Computed density, band gap and mean nearest-neighbour distance for a set of crystals that contain fluorine

This table contains 11 crystals that contain fluorine. Their density, band gap and mean nearest-neighbour distance were not taken from experiment but calculated with PBE in ABINIT. The mean atomic mass listed in the table follows from the formula of each crystal rather than from the computed results.

\begin{tabular}{lrrrrr}
\hline
crystal & structure & density (g/cm³) & band gap (eV) & mean nearest-neighbour distance (Å) & mean atomic mass (u) \\
\hline
Na2ScAgF6 & Fm-3m & 3.07 & 2.06 & 2.2677 & 31.3 \\
TlO4F & F-43m & 4.71 & 0.00 & 2.1256 & 47.9 \\
BaSrF4 & P4/mmm & 4.46 & 6.43 & 2.5953 & 50.2 \\
CsHgF3 & cubic perovskite & 6.36 & 0.64 & 2.5299 & 78.1 \\
Li2ClF & P4/mmm & 2.13 & 6.60 & 2.3246 & 17.1 \\
NaAsF6 & Fm-3m & 2.54 & 5.11 & 1.8335 & 26.5 \\
Cs2RbInF6 & Fm-3m & 4.28 & 5.36 & 2.4343 & 58.0 \\
K4LiInF8 & C2/m & 2.88 & 4.02 & 2.2460 & 30.7 \\
Cs2NaInF6 & Fm-3m & 4.58 & 5.31 & 2.3705 & 51.8 \\
AgF & rock salt & 6.66 & 0.00 & 2.5096 & 63.4 \\
KBe2BO3F2 & R32 & 2.29 & 6.06 & 1.6073 & 17.1 \\
\hline
\end{tabular}

- The band gap and the density largely run in opposite directions: the higher the density, the smaller the band gap in most cases.
- One deviation is found for BaSrF4 and NaAsF6. The density is 4.46 g/cm³ for BaSrF4 and 2.54 g/cm³ for NaAsF6, while the band gap is 6.43 eV and 5.11 eV, so the band gap of BaSrF4 is larger despite its higher density.
- Another exception is given by Cs2NaInF6 and Na2ScAgF6. Although the density of Cs2NaInF6 is higher than that of Na2ScAgF6 (4.58 g/cm³ against 3.07 g/cm³), the band gap of Cs2NaInF6 is larger (5.31 eV against 2.06 eV).